### Crystals that contain aluminium and their calculated formation energy and band gap

We calculated the formation energy and band gap of 8 crystals that contain aluminium with PBEsol as implemented in ABINIT, and the table that follows reports the values obtained. The mean atomic mass listed for each crystal follows from its formula alone and does not come from the calculations.

| crystal | mean atomic mass (u) | formation energy (eV/atom) | band gap (eV) |
|---|---|---|---|
| AlIr (CsCl type) | 110 | −0.923 | 0.000 |
| VAl3 (I4/mmm) | 33 | −0.285 | 0.000 |
| HfAl2Ru3 (P-3m1) | 89 | −0.700 | 0.000 |
| AlGaInSb3 (Cm) | 96 | −0.098 | 0.250 |
| Al3BP4 (Cc) | 27 | −0.391 | 0.944 |
| AlIn5N6 (Cm) | 57 | −0.231 | 0.170 |
| ScTiAl2O6 (R3) | 24 | −3.117 | 0.000 |
| Ti3AlN (Pm-3m) | 37 | −1.063 | 0.000 |

A general tendency emerges from the data, in that a larger band gap is usually found in crystals with a higher formation energy. One pair that departs from this trend is AlIn5N6 and Al3BP4. Although the formation energy of AlIn5N6 is higher (−0.231 eV/atom compared with −0.391 eV/atom), its band gap of 0.170 eV is smaller than the 0.944 eV found for Al3BP4.